Using VASP with PBE, we calculated the ionisation energy, mean nearest-neighbour distance and band gap of 14 films with (010) faces. The results are tabulated here.

| crystal | crystal structure | film | ionisation energy (eV) | mean nearest-neighbour distance (Å) | band gap (eV) |
|---|---|---|---|---|---|
| Cs3ClO(010) | Pnma | 6.7 Å | 2.1 | 2.8423 | 0.91 |
| Mg2CdHgTe4(010) | Cm | 9.3 Å | 5.5 | 2.7886 | 1.58 |
| TlAgSe(010) | Pnma | 4.7 Å | 3.9 | 2.7283 | 0.97 |
| Mg3SnPb2Se6(010) | C2/m | 12.4 Å | 4.4 | 2.6966 | 0.86 |
| AlGaIn2As4(010) | Cm | 6.3 Å | 5.1 | 2.5286 | 0.47 |
| Mg2TeS(010) | Cm | 4.3 Å | 6.0 | 2.4741 | 3.00 |
| Zn3TeSeS(010) | Cm | 6.1 Å | 5.6 | 2.3908 | 1.99 |
| CuAgGeSe3(010) | Cm | 4.1 Å | 5.0 | 2.3758 | 0.93 |
| CuSbS2(010) | Pnma | 7.7 Å | 5.1 | 2.3054 | 0.75 |
| Sc4InN5(010) | Immm | 9.1 Å | 3.9 | 2.2208 | 0.75 |
| LuSc2N3(010) | Immm | 4.6 Å | 3.1 | 2.1671 | 0.46 |
| InAlN2(010) | Pmc2_1 | 5.8 Å | 5.1 | 1.9313 | 1.11 |
| GeO2(010) | Pbcn | 13.5 Å | 7.7 | 1.8636 | 1.28 |
| Si2TeC2O7(010) | – | 8 Å, Te at the surface | 5.3 | 1.4900 | 1.58 |

With 3.00 eV, the band gap of Mg2TeS(010) is the largest in the set. At the other end, LuSc2N3(010) has 0.46 eV. In general, band gap and ionisation energy rise together in this set. An exception is TlAgSe(010), whose band gap of 0.97 eV exceeds that of AlGaIn2As4(010) (0.47 eV), yet whose ionisation energy (3.9 eV) is lower than that of AlGaIn2As4(010) (5.1 eV). Cs3ClO(010) and CuSbS2(010) also deviate from this trend. Although Cs3ClO(010) has the larger band gap (0.91 eV against 0.75 eV for CuSbS2(010)), its ionisation energy is lower, at 2.1 eV compared with 5.1 eV. On average, band gap is 2.04 eV for the 4 crystals that contain tellurium and 0.85 eV for the rest.